# Debye temperature, Poisson's ratio, Young's modulus and lattice parameter a for a set of crystals with the Heusler structure

The values below are calculated, not measured. They give the Debye temperature, Poisson's ratio, Young's modulus and lattice parameter a of 14 crystals with the Heusler structure, from PET-MAD-S 1.6 runs in UPET.

| crystal | elastic Debye temperature (K) | Poisson's ratio | Young's modulus (GPa) | a (Å) |
|---|---|---|---|---|
| AlGaRh2 | 428.63 | 0.291 | 227.8 | 5.97 |
| TiNbRu2 | 412.22 | 0.277 | 226.1 | 6.26 |
| PtWGe2 | 299.05 | 0.348 | 189.8 | 6.22 |
| IrWGe2 | 271.30 | 0.380 | 159.5 | 6.15 |
| TiTaMo2 | 278.81 | 0.375 | 130.1 | 6.41 |
| LiIn2Ir | 261.33 | 0.326 | 112.7 | 6.48 |
| TiNbMo2 | 285.73 | 0.379 | 108.1 | 6.42 |
| LiIn2Rh | 281.34 | 0.320 | 103.3 | 6.46 |
| Sc2ZnPd | 323.07 | 0.310 | 102.1 | 6.61 |
| LiIn2Pt | 232.23 | 0.329 | 88.8 | 6.54 |
| TiTaNb2 | 184.15 | 0.426 | 55.6 | 6.59 |
| LaCdHg2 | 148.68 | 0.371 | 50.0 | 7.34 |
| LaTlHg2 | 101.47 | 0.413 | 26.6 | 7.47 |
| LaAlHg2 | 110.68 | 0.441 | 25.1 | 7.27 |

Of all crystals here, AlGaRh2 has the highest Young's modulus. Its value is 227.8 GPa. The lowest Young's modulus belongs to LaAlHg2, with 25.1 GPa. As a rule, the Young's modulus is lower where the lattice parameter a is larger. The rule does not always hold. IrWGe2 and TiNbRu2 are a counterexample. With 6.26 Å against 6.15 Å, TiNbRu2 has the larger lattice parameter a. But its Young's modulus is higher: 226.1 GPa, against 159.5 GPa for IrWGe2. Group the crystals that contain mercury. There are 3 of them, with a mean Young's modulus of 33.9 GPa. The others average 136.7 GPa.